Below are 8 crystals that contain palladium with their degree of spin polarisation near the Fermi level and volume per atom. The values were calculated with PBEsol, using the unnamed code.

| crystal | structure | degree of spin polarisation (%) | volume per atom (Å³) |
|---|---|---|---|
| MnPdSb | half-Heusler | 61.8 | 19.122 |
| MnPdGe | P-62m | 29.1 | 14.215 |
| Ni4PdPt2 | R3m | 67.7 | 12.646 |
| MnFeNi3Pd3 | Pmmm | 38.0 | 12.533 |
| Fe3Co3NiPd2 | P31m | 72.3 | 11.793 |
| Fe4Co3Pd | Im-3m | 70.5 | 11.666 |
| Ni3Pd | P6_3/mmc | 82.7 | 11.547 |
| Co3Ni4Pd | P2/m | 73.2 | 10.989 |

Of the crystals in the table, MnPdSb has the largest volume per atom, 19.122 Å³, and Co3Ni4Pd the smallest volume per atom, 10.989 Å³. In most cases, the crystal with the higher degree of spin polarisation near the Fermi level has the smaller volume per atom. An exception is MnPdSb: its degree of spin polarisation near the Fermi level is higher than that of MnPdGe (61.8 % against 29.1 %), yet its volume per atom is larger (19.122 Å³ against 14.215 Å³).